The table lists minimum direct gap and effective hole mass for 9 crystals with the rock-salt structure, calculated with PBE in FLEUR. Geometries come from an earlier relaxation with PBEsol.

```
crystal	minimum direct gap (eV)	hole mass (mₑ)
RbH	2.891	0.871
NaI	3.733	0.758
CaS	3.120	0.489
BaS	2.272	0.585
BaTe	1.925	0.388
NaCl	5.204	1.291
BaO	2.028	1.009
SrS	2.907	0.526
MgS	3.832	0.500
```

The minimum direct gap is largest for NaCl and smallest for BaTe, at 5.204 eV and 1.925 eV. This table shows no consistent relation between the minimum direct gap and the effective hole mass. Along MgS 3.832 eV, CaS 3.120 eV, SrS 2.907 eV, BaS 2.272 eV, one element moves down its group and the minimum direct gap falls at each step.